Calculations with r2SCAN in VASP give the Fermi velocity and Drude plasma energy of the 8 crystals that contain niobium listed below.

| crystal | structure | mean Fermi velocity (×10⁵ m/s) | Drude plasma energy (eV) |
|---|---|---|---|
| Nb2Mo | I4/mmm | 5.4 | 7.49 |
| NbPt2 | I4/mmm | 5.1 | 4.69 |
| NbAl2Ru | I-4m2 | 4.1 | 4.10 |
| ZrNbC | R3m | 4.1 | 4.55 |
| NbAlRhW | P4mm | 3.1 | 4.15 |
| NbAlN2 | P3m1 | 3.0 | 3.18 |
| NbCu | NiAs type | 3.0 | 2.81 |
| TiNbC | P3m1 | 2.7 | 4.26 |

- Crystals with a higher Drude plasma energy mostly have a higher Fermi velocity as well.
- TiNbC and NbAl2Ru go against the tendency. With 4.26 eV against 4.10 eV, the Drude plasma energy of TiNbC is higher, while its Fermi velocity, 2.7 ×10⁵ m/s, is lower than that of NbAl2Ru, 4.1 ×10⁵ m/s.
- Nb2Mo has the highest Drude plasma energy in the table, 7.49 eV, and NbCu has the lowest, at 2.81 eV.